The 14 crystals that contain oxygen in the table below were treated with revPBE in FLEUR, and their calculated net spin moment per atom and density of states near the Fermi level are listed. The geometries were taken from earlier relaxations performed with PBEsol.

```
crystal           structure  net moment per atom (μB)  DOS within 0.2 eV of the Fermi level (states/eV per atom)
CrCdO2               P2_1/m                     0.885                                                        0.3
LaFeO3                 R-3c                     0.603                                                        0.5
Fe3SbO6                  R3                     0.388                                                        0.7
BaSrRu2O6             Fm-3m                     0.328                                                        0.5
HfVCu2O4             P4/mmm                     0.301                                                        0.3
LiNiO2                 R-3m                     0.250                                                        0.6
Ce2BiO2              I4/mmm                     0.218                                                        1.9
Ce2SbO2              I4/mmm                     0.202                                                        1.7
Sr2RuSnO6              I4/m                     0.200                                                        0.5
Ce2AsO2              I4/mmm                     0.199                                                        1.6
RuBiO3     cubic perovskite                     0.179                                                        0.7
La2ScRuO6             Fm-3m                     0.100                                                        0.3
Sr2NbRuO6              I4/m                     0.099                                                        0.3
Sr2ZrOsO6            P4/mmm                     0.001                                                        0.4
```

CrCdO2 shows the largest net spin moment per atom (0.885 μB) and Sr2ZrOsO6 the smallest (0.001 μB). For the crystals in the table, the net spin moment per atom and the density of states near the Fermi level appear to be unrelated.